Computed band gap, mean nearest-neighbour distance and density of selected crystals of space group R3m

This table holds calculated band gap, mean nearest-neighbour distance and density for 12 crystals of space group R3m. The calculations used LDA as implemented in GPAW 26.7.0. Unlike the other columns, the mean atomic mass follows directly from the formula. With LDA, expect slightly smaller volumes than measured and correspondingly slightly higher densities. Whether each crystal can actually be made is not settled by these calculations. Some are known only on paper.

```
crystal,band gap (eV),mean atomic mass (u),mean nearest-neighbour distance (Å),density (g/cm³)
Cd2SeS,0.53,84,2.52,5.51
GaCuSe2,0.00,73,2.35,5.72
BiSbS3,0.15,85,2.71,6.02
BiSbTeSe2,0.22,123,2.88,7.36
Al2O3,4.26,20,1.86,3.79
SnPbBi2,0.00,186,3.12,9.96
GePbTe2,0.45,134,2.99,7.80
AsP,0.00,53,2.42,4.89
BeGeSb2,0.00,81,2.46,5.58
ZnBeSe2,2.22,58,2.26,5.09
NbAg3TeS3,1.37,80,2.41,5.20
Li2Zn2InSb,0.00,64,2.67,5.56
```

The largest mean nearest-neighbour distance belongs to SnPbBi2, at 3.12 Å. The smallest mean nearest-neighbour distance belongs to Al2O3, at 1.86 Å. Where the mean atomic mass is higher, the mean nearest-neighbour distance is usually larger too. GaCuSe2 runs against this: its mean atomic mass is higher than that of AsP (73 u against 53 u), yet its mean nearest-neighbour distance is smaller (2.35 Å against 2.42 Å). The same holds for BeGeSb2 against Li2Zn2InSb: mean atomic mass 81 u against 64 u, hence higher for BeGeSb2, while the mean nearest-neighbour distance of BeGeSb2 (2.46 Å) is smaller than the 2.67 Å of Li2Zn2InSb.